# Data on substitution energy and change in volume per atom for point defects in crystals that contain ruthenium

The table lists substitution energy and change in volume per atom for 13 point defects in crystals that contain ruthenium, calculated with PBEsol in the unnamed code.

```
crystal   crystal structure                                                               defect  substitution energy (eV)  change in volume (%)
CaRu4Sn6              I-42m                                           Bi-doped, cell of 33 atoms                     0.291                   0.5
Mg3Sc2Ru             P4/mmm                                           Cd-doped, cell of 54 atoms                    -0.275                  -0.5
Al2CuRu              P4/mmm                                           Sn-doped, cell of 32 atoms                     1.298                   1.7
Al3Ru4Mo             I4/mmm                                           Ir-doped, cell of 32 atoms                    -0.548                   0.1
NbRu3            Cu3Au type                                           Hf-doped, cell of 32 atoms                    -0.158                   0.5
MnRu2Sb             Heusler                                           Cr-doped, cell of 32 atoms                     0.317                   0.1
Ga4Ru3                 C2/m  Al-doped, −0.5% biaxial strain in the (100) plane, cell of 35 atoms                    -0.180                   0.0
ThRu2Ge2             I4/mmm                                           Si-doped, cell of 25 atoms                    -0.664                  -0.5
TiNbRu2              P4/mmm                                           Au-doped, cell of 32 atoms                     1.032                   1.1
TaAlCoRu               P4mm                                           Au-doped, cell of 32 atoms                     1.423                   0.9
RuMo                WC type                                           Nb-doped, cell of 36 atoms                    -0.013                   0.4
Al3Rh2Ru             P4/mmm                                           Pb-doped, cell of 24 atoms                     3.431                   3.3
Ru2B3              P6_3/mmc                                           Ga-doped, cell of 40 atoms                     2.186                   2.7
```

The table shows a tendency for the change in volume per atom to be larger in crystals whose substitution energy is higher. The tendency does not hold in every case. Compare Cr-doped MnRu2Sb and Hf-doped NbRu3: the former has the higher substitution energy (0.317 eV against -0.158 eV), but its change in volume per atom is smaller (0.1 % against 0.5 %). Splitting the table into the 4 crystals that contain aluminium and the rest gives a mean change in volume per atom of 1.5 % for the first group and 0.5 % for the second.

The energies listed are for neutral defects, with the pure elements as the reservoir for exchanged atoms.